### Elastic constant C33 and longitudinal speed of sound of crystals of space group P4/mmm

Listed are 7 crystals of space group P4/mmm with their elastic constant C33 and longitudinal speed of sound, as calculated with PET-OMat-S in UPET.

```
crystal     C33 (GPa)  longitudinal speed of sound (km/s)
Al5Ni3Cu2       170.7                               6.147
Ti3Co           183.5                               5.919
ZnPd            167.5                               4.586
FeAgPd6         182.7                               4.394
NiAg2Ru         168.0                               4.221
K3BaSe2Br        50.1                               3.357
Cs2ZnPbBr6       39.9                               2.592
```

Of the crystals listed, Al5Ni3Cu2 has the highest longitudinal speed of sound (6.147 km/s) and Cs2ZnPbBr6 the lowest longitudinal speed of sound (2.592 km/s). The longitudinal speed of sound and the elastic constant C33 largely follow each other: a higher longitudinal speed of sound usually comes with a higher elastic constant C33. Al5Ni3Cu2 departs from this. Its longitudinal speed of sound is higher than that of Ti3Co (6.147 km/s against 5.919 km/s), yet its elastic constant C33 is lower (170.7 GPa against 183.5 GPa).